# Computed minimum direct gap, mean nearest-neighbour distance, ionisation energy and electron affinity of films that contain zirconium

PBEsol calculations with VASP 6.6.1 were performed for 7 films that contain zirconium, and the resulting minimum direct gap, mean nearest-neighbour distance, ionisation energy and electron affinity are given in the table.

```
crystal         crystal structure                   film  minimum direct gap (eV)  mean nearest-neighbour distance (Å)  ionisation energy (eV)  electron affinity (eV)
ZrGeO4(010)                P2_1/c                  4.7 Å                      2.9                                1.858                    7.53                     4.6
ZrTiO4(100)                  C2/m                 12.1 Å                      3.1                                1.913                    7.39                     4.3
ZrO2(100)                       –  7 Å, O at the surface                      3.5                                2.012                    5.89                     2.5
Zr2N2O(001)                     –  8 Å, O at the surface                      2.0                                2.036                    5.43                     3.7
ZrS2(001)                  P2_1/c                 12.4 Å                      1.1                                2.475                    5.44                     4.5
MgZrSb2(11-20)               R-3m                  4.0 Å                      0.9                                2.810                    5.10                     4.2
Cs2ZrI6(111)                Fm-3m                 20.0 Å                      1.8                                3.103                    5.55                     3.8
```

As a general tendency, crystals whose mean nearest-neighbour distance is larger have a smaller minimum direct gap. One counterexample is found in ZrO2(100), whose mean nearest-neighbour distance is larger than that of ZrGeO4(010) (2.012 Å against 1.858 Å) while its minimum direct gap is larger (3.5 eV against 2.9 eV). The upper end of the mean nearest-neighbour distance range is occupied by Cs2ZrI6(111) (3.103 Å) and the lower end by ZrGeO4(010) (1.858 Å).